**Results for crystals that contain carbon: formation energy, density and volume per atom**

The following table contains calculated formation energy, density and volume per atom for 12 crystals that contain carbon. The calculations were done with PBE in VASP 6.6.1. Unlike the other columns, the mean atomic mass was not calculated but obtained from the formula.

<table>
<tr><th>crystal</th><th>formation energy (eV/atom)</th><th>density (g/cm³)</th><th>mean atomic mass (u)</th><th>volume per atom (Å³)</th></tr>
<tr><td>SiC (Pmma)</td><td>0.50</td><td>3.072</td><td>20</td><td>10.84</td></tr>
<tr><td>Si2C3 (R3m)</td><td>0.45</td><td>3.113</td><td>18</td><td>9.84</td></tr>
<tr><td>ZrSi4SnC4 (Imm2)</td><td>0.07</td><td>4.621</td><td>37</td><td>13.31</td></tr>
<tr><td>Ti8VAlC3N3 (P3m1)</td><td>-1.06</td><td>4.812</td><td>34</td><td>11.62</td></tr>
<tr><td>SiGeSn2C2N8 (Pm)</td><td>0.40</td><td>4.928</td><td>34</td><td>11.41</td></tr>
<tr><td>Ti2AlMoC2 (P6_3mc)</td><td>-0.68</td><td>5.386</td><td>40</td><td>12.47</td></tr>
<tr><td>MgNi3C (Pm-3m)</td><td>-0.17</td><td>6.329</td><td>42</td><td>11.15</td></tr>
<tr><td>ZrInCN (P4/mmm)</td><td>-0.12</td><td>7.276</td><td>58</td><td>13.24</td></tr>
<tr><td>Nb6CN2 (P312)</td><td>-0.78</td><td>7.938</td><td>66</td><td>13.89</td></tr>
<tr><td>Zr3HfC2N2 (Cm)</td><td>-1.40</td><td>8.375</td><td>63</td><td>12.50</td></tr>
<tr><td>Ti4W3MoC4N4 (P3m1)</td><td>-0.68</td><td>9.490</td><td>59</td><td>10.31</td></tr>
<tr><td>Nb2W2C3 (I4/mmm)</td><td>-0.18</td><td>11.525</td><td>84</td><td>12.13</td></tr>
</table>

Crystals with a higher mean atomic mass tend to have a higher density as well, although the trend is not without exceptions. For Nb6CN2 and Ti4W3MoC4N4, the trend is reversed: Nb6CN2 has the higher mean atomic mass of the two (66 u and 59 u), but the density of Nb6CN2 (7.938 g/cm³) is lower than that of Ti4W3MoC4N4 (9.490 g/cm³). Although the atoms of Nb6CN2 are heavier on average, it is the less dense of the two because they take up more room: 13.89 Å³ per atom against 10.31 Å³ for Ti4W3MoC4N4. I obtain the highest density for Nb2W2C3, with 11.525 g/cm³, and the lowest for SiC, with 3.072 g/cm³.